For 10 films with (10-10) faces that contain chlorine we calculated the ionisation energy, electron affinity and band gap with PBEsol in VASP, and the results are gathered in the table below.

| crystal | crystal structure | film | ionisation energy (eV) | electron affinity (eV) | band gap (eV) |
|---|---|---|---|---|---|
| Sr2MgH5Cl(10-10) | – | 9 Å, Cl at the surface | 4.0 | 1.857 | 2.1 |
| AgCl(10-10) | wurtzite | 14.6 Å | 6.4 | 4.956 | 1.4 |
| Zn6As3BrCl2(10-10) | P31m | 6.2 Å | 5.4 | 3.962 | 1.4 |
| Ba3Cl5F(10-10) | – | 14 Å, F at the surface | 6.8 | 2.050 | 4.8 |
| BaCl2(10-10) | P-62m | 20.7 Å | 6.8 | 2.349 | 4.5 |
| CsMgCl3(10-10) | P6_3/mmc | 12.5 Å | 6.2 | 1.075 | 5.1 |
| Ba3BrCl5(10-10) | – | 14 Å, Br at the surface | 6.9 | 2.547 | 4.4 |
| KTlCl2(10-10) | P-3m1 | 3.7 Å | 5.8 | 2.406 | 3.4 |
| Ba3ICl5(10-10) | – | 14 Å, I at the surface | 6.4 | 2.912 | 3.5 |
| LiAgCl2(10-10) | R-3m | 6.5 Å | 5.9 | 4.626 | 1.3 |

The largest electron affinity in the table belongs to AgCl(10-10) (4.956 eV), and the smallest to CsMgCl3(10-10) (1.075 eV). There is a general tendency for the electron affinity to be smaller in crystals whose band gap is larger, with some exceptions. Ba3BrCl5(10-10) and Sr2MgH5Cl(10-10) break the pattern: Ba3BrCl5(10-10) has the larger band gap of the two (4.4 eV versus 2.1 eV), and still its electron affinity (2.547 eV) is larger than that of Sr2MgH5Cl(10-10) (1.857 eV).